Each of the 7 films that contain silicon below was calculated with LDA in GPAW, and the table gives the resulting work function and density of states near the Fermi level. These values rest on structures relaxed earlier with PBEsol.

| crystal | crystal structure | film | work function (eV) | DOS within 0.2 eV of the Fermi level (states/eV per atom) |
|---|---|---|---|---|
| NiSi(001) | – | 8 Å, Ni at the surface | 4.62 | 0.450 |
| Pd2SiGe(100) | P2_1 | 9.8 Å | 4.78 | 0.321 |
| Co2CuSi3(111) | – | 12 Å, Cu at the surface | 4.80 | 0.448 |
| Si2GeC(11-20) | R3m | 5.1 Å | 4.96 | 0.313 |
| Ca3Y2Si5(100) | – | 11 Å, Y at the surface | 3.94 | 0.737 |
| TiWSi2Ge2(100) | C2 | 6.2 Å | 4.63 | 0.711 |
| TiSi2(100) | Cmcm | 3.5 Å | 4.57 | 1.230 |

The work function is largest for Si2GeC(11-20) (4.96 eV) and smallest for Ca3Y2Si5(100) (3.94 eV). As a tendency, the crystals with the higher densities of states near the Fermi level are those with the smaller work functions, with some exceptions.

This does not hold for Co2CuSi3(111) against Pd2SiGe(100). With 0.448 states/eV per atom its density of states near the Fermi level is higher than the 0.321 states/eV per atom of Pd2SiGe(100), but its work function is larger: 4.80 eV compared with 4.78 eV. Averaged over the 3 crystals that contain germanium, the work function is 4.79 eV. Over the rest it is 4.48 eV.